## Crystals that contain scandium: net spin moment per atom and formation energy

The net spin moment per atom and formation energy in the following table were computed in GPAW with PBE, for 10 crystals that contain scandium. Unlike the other columns, the mean atomic mass was not calculated but taken from the formula.

```
crystal              net moment per atom (μB)  mean atomic mass (u)  formation energy (eV/atom)
La2ScTiO6 (R-3)                         0.100                    47                       -3.32
ScCrO3 (R32)                            0.600                    29                       -2.70
Sr2ScRuO6 (R-3)                         0.300                    42                       -2.47
ScFeAu2O4 (P-3m1)                       0.613                    70                       -1.43
Sc2FeSe4 (spinel)                       0.572                    66                       -1.21
ScIn3Fe2S8 (R-3m)                       0.571                    54                       -0.70
ScMn6Sn6 (P6/mmm)                       0.975                    84                       -0.12
Sc3Mn3Sn2 (P-6m2)                       1.022                    67                       -0.09
ScCr5Sn2C2 (I4/mmm)                     0.906                    57                       -0.03
ScFe5Sn2C2 (I4/mmm)                     0.903                    59                        0.00
```

The net spin moment per atom ranges from 0.100 μB for La2ScTiO6 to 1.022 μB for Sc3Mn3Sn2. Looking down the columns, the crystals with the larger net spin moment per atom usually also have the higher formation energy. Compare ScCrO3 and ScIn3Fe2S8: the net spin moment per atom is larger for ScCrO3 (0.600 μB, against 0.571 μB), but the formation energy is lower (-2.70 eV/atom, against -0.70 eV/atom). The 4 crystals that contain tin have a mean net spin moment per atom of 0.952 μB, the others one of 0.459 μB.